For 9 crystals that contain silicon, the volume per atom and effective electron mass were calculated with PBEsol using VASP. The values are given below.

| crystal | structure | volume per atom (Å³) | electron mass (mₑ) |
|---|---|---|---|
| Si5GeN8 | Cc | 10.8 | 0.5 |
| SiGeAs2O | P2_1 | 20.3 | 0.3 |
| Na2CdSiO4 | Pmm2 | 10.9 | 0.3 |
| CdSiP2 | P-4m2 | 21.0 | 0.2 |
| Zr2SiGeO8 | C2/m | 10.7 | 0.4 |
| Si3Sn3N8 | Cc | 13.4 | 0.3 |
| MgAg2SiSe4 | I-4 | 24.5 | 0.1 |
| LuTaSi2O8 | I-4m2 | 10.7 | 1.8 |
| Y2SiSnO7 | Cm | 14.2 | 0.5 |

Effective electron mass and volume per atom run roughly against each other: the crystals with a larger effective electron mass mostly have a smaller volume per atom. Exceptions exist, such as Y2SiSnO7 compared with Na2CdSiO4. The effective electron mass of Y2SiSnO7 (0.5 mₑ) is larger than that of Na2CdSiO4 (0.3 mₑ), but its volume per atom (14.2 Å³) is larger than 10.9 Å³.